## Maximum shift of a host atom and density of states near the Fermi level of carbon vacancies: calculated values

The maximum shift of a host atom and density of states near the Fermi level of 8 carbon vacancies were obtained from PBE calculations performed with GPAW 26.7.0 and are collected in the table.

<table>
<tr><th>crystal</th><th>crystal structure</th><th>defect</th><th>max. shift of a host atom (Å)</th><th>DOS within 0.4 eV of the Fermi level (states/eV per atom)</th></tr>
<tr><td>Si4GeSn2C5</td><td>P3m1</td><td>C vacancy (site 2 of 5), cell of 35 atoms</td><td>1.27</td><td>0.15</td></tr>
<tr><td>Si5GeC4</td><td>Cm</td><td>C vacancy (site 1 of 4), cell of 29 atoms</td><td>0.34</td><td>0.13</td></tr>
<tr><td>NbSi5C6</td><td>P3m1</td><td>C vacancy (site 2 of 6), cell of 47 atoms</td><td>0.10</td><td>0.23</td></tr>
<tr><td>Si6SnC</td><td>R3m</td><td>C vacancy, cell of 31 atoms</td><td>1.66</td><td>0.22</td></tr>
<tr><td>Ti2AlC</td><td>P6_3/mmc</td><td>C vacancy, cell of 31 atoms</td><td>0.06</td><td>0.51</td></tr>
<tr><td>TaNb2C3</td><td>I4/mmm</td><td>C vacancy (next to 5 Nb and 1 Ta), cell of 29 atoms</td><td>0.13</td><td>0.38</td></tr>
<tr><td>TaSiC2</td><td>P3m1</td><td>C vacancy (next to 4 Ta), cell of 31 atoms</td><td>0.26</td><td>0.26</td></tr>
<tr><td>Si3GeC2</td><td>Pmm2</td><td>C vacancy (site 2 of 3), cell of 23 atoms</td><td>0.29</td><td>0.17</td></tr>
</table>

A larger maximum shift of a host atom is, in most cases, accompanied by a lower density of states near the Fermi level. Not every pair fits. For the C vacancy in Si6SnC the maximum shift of a host atom is 1.66 Å and the density of states near the Fermi level is 0.22 states/eV per atom. For the C vacancy in Si5GeC4 they are 0.34 Å and 0.13 states/eV per atom. The density of states near the Fermi level of the C vacancy in Si6SnC is higher, although its maximum shift of a host atom is larger. Of all entries, the C vacancy in Si6SnC has the largest maximum shift of a host atom and the C vacancy in Ti2AlC the smallest, with 1.66 Å and 0.06 Å respectively.